Antimony-doped crystals compared by change in volume per atom and distance to the site's neighbours

Here are 10 antimony-doped crystals with their change in volume per atom and distance to the site's neighbours, all calculated with PBE in GPAW.

| crystal | crystal structure | defect | change in volume (%) | mean distance to neighbours (Å) |
|---|---|---|---|---|
| MgCd2Te3 | P3m1 | Sb-doped, cell of 24 atoms | −0.21 | 2.81 |
| SiGe5Sn2 | P3m1 | Sb-doped, cell of 32 atoms | 0.44 | 2.67 |
| Si7Ge | R3 | Sb-doped, cell of 32 atoms | 1.22 | 2.63 |
| Si6GeSn | P-42m | Sb-doped, cell of 32 atoms | 1.10 | 2.62 |
| Si3Ge | P-3m1 | Sb-doped, cell of 32 atoms | 1.36 | 2.59 |
| S | P3_121 | Sb-doped, cell of 27 atoms | 3.86 | 2.46 |
| Si4SnC5 | R3m | Sb-doped, cell of 30 atoms | 3.22 | 2.18 |
| Si5PbC6 | P3m1 | Sb-doped, cell of 36 atoms | 2.34 | 2.13 |
| GeSnO4 | Cmmm | Sb-doped, cell of 24 atoms | 4.86 | 2.05 |
| ZnGeO3 | R-3 | Sb-doped, cell of 40 atoms | 3.31 | 2.05 |

On the whole, the change in volume per atom falls as the distance to the site's neighbours rises: where the distance to the site's neighbours is larger, the change in volume per atom tends to be smaller. Compare Sb-doped S with Sb-doped Si5PbC6. The distance to the site's neighbours is 2.46 Å for Sb-doped S and 2.13 Å for Sb-doped Si5PbC6. The change in volume per atom is 3.86 % and 2.34 %. So Sb-doped S has the larger distance to the site's neighbours and yet the larger change in volume per atom.